### Computed effective electron mass and minimum direct gap of crystals of three elements

Using PBE within GPAW, we calculated the effective electron mass and minimum direct gap of 15 crystals of three elements. The results are collected in the table. The crystal structures entering these calculations had been optimized with r2SCAN.

| crystal | structure | electron mass (mₑ) | minimum direct gap (eV) |
|---|---|---|---|
| Pb3As2O8 | C2 | 1.2 | 3.449 |
| LaAgO2 | R-3m | 0.8 | 3.127 |
| NaBrO3 | R3m | 0.6 | 3.522 |
| Cs3AuS | P6_3/mmc | 0.6 | 1.863 |
| LuAgO2 | R-3m | 0.5 | 2.923 |
| PbBrCl | P4/nmm | 0.5 | 2.825 |
| HfZnO3 | R3c | 0.4 | 3.629 |
| MgGeN2 | R-3m | 0.4 | 2.948 |
| Si3Ge3N8 | Cc | 0.4 | 3.591 |
| CsCu2Br3 | Cmcm | 0.3 | 1.475 |
| Cu2AgBr3 | Cmcm | 0.3 | 0.843 |
| Ga2HgS4 | Ama2 | 0.2 | 0.662 |
| Mg4Se3S5 | P1 | 0.2 | 0.325 |
| GaAl3As4 | Cm | 0.1 | 1.107 |
| Al3Sb2As | I-4m2 | 0.1 | 0.942 |

With some exceptions, the crystals with a larger minimum direct gap also show a larger effective electron mass. A counterexample is given by HfZnO3 and Cs3AuS. With a minimum direct gap of 3.629 eV, HfZnO3 exceeds Cs3AuS (1.863 eV) in this respect, but its effective electron mass, 0.4 mₑ, is smaller than the 0.6 mₑ found for Cs3AuS. The mean minimum direct gap is 3.330 eV for the 5 crystals that contain oxygen and 1.658 eV for all others. Of all entries, HfZnO3 shows the largest minimum direct gap, 3.629 eV, whereas the minimum direct gap of Mg4Se3S5, 0.325 eV, is the smallest.